The following values are calculated, not measured: density of states near the Fermi level and maximum atomic spin moment for 8 crystals of three elements, obtained with r2SCAN in the unnamed plane-wave code. Unlike the other columns, the mean atomic mass is taken from the formula rather than from any calculation.

```
crystal   structure  mean atomic mass (u)  DOS within 0.2 eV of the Fermi level (states/eV per atom)  max. spin moment of an atom (μB)
TiTlNi        P-62m                   104                                                        0.4                               0.4
Nb4VN5       I4/mmm                    49                                                        0.5                               1.5
In3Co4Au      P-6m2                    97                                                        0.7                               2.1
ZrCr2N3      I4/mmm                    40                                                        0.2                               2.4
Co3Ni3Ru        R3m                    65                                                        1.1                               2.0
Mn3ZnGe2     P6/mmm                    63                                                        0.4                               3.0
MnAgO2     P6_3/mmc                    49                                                        0.4                               3.5
SrNiO2         Cmcm                    45                                                        0.3                               1.5
```

At the upper end of the density of states near the Fermi level values is Co3Ni3Ru with 1.1 states/eV per atom. At the lower end is ZrCr2N3 with 0.2 states/eV per atom. Crystals with a higher density of states near the Fermi level tend to have a higher mean atomic mass as well, although the trend is not strict. This does not hold for Nb4VN5 and TiTlNi. Although the density of states near the Fermi level of Nb4VN5 is higher (0.5 states/eV per atom compared with 0.4 states/eV per atom), its mean atomic mass is lower (49 u compared with 104 u).